### Density of states near the Fermi level and work function of films that contain molybdenum

Below are the density of states near the Fermi level and work function of 11 films that contain molybdenum. The values are results of PBE calculations carried out with CP2K 2026.2. The geometries were taken from earlier relaxations with PBEsol.

\begin{tabular}{lrrrr}
\hline
crystal & crystal structure & film & DOS within 0.2 eV of the Fermi level (states/eV per atom) & work function (eV) \\
\hline
NbMoB4(11-20) & P6/mmm & 6.2 Å & 0.25 & 5.1 \\
MoP4(001) & C2/c & 5.4 Å & 0.35 & 5.0 \\
WMoN2(100) & Imm2 & 4.3 Å & 0.65 & 4.3 \\
W2Mo5(0001) & R-3m & 12.7 Å & 0.78 & 4.0 \\
Hf2Mo2CN(100) & Cmmm & 10.4 Å & 0.79 & 3.7 \\
Nb2WMo3(010) & Cmm2 & 9.0 Å & 0.79 & 4.5 \\
FeMo(010) & Cmme & 8.3 Å & 0.85 & 4.5 \\
Ni2Mo(110) & Immm & 10.5 Å & 0.85 & 5.0 \\
NbMo5(010) & Cmmm & 8.9 Å & 0.86 & 4.6 \\
NbWMo(010) & Fmm2 & 4.5 Å & 1.03 & 4.7 \\
Pt2Mo(010) & Immm & 3.9 Å & 1.34 & 5.6 \\
\hline
\end{tabular}

With 5.6 eV, Pt2Mo(010) has the largest work function in the table, while Hf2Mo2CN(100) has the smallest, 3.7 eV. A clear trend of the work function with the density of states near the Fermi level is not found for these crystals.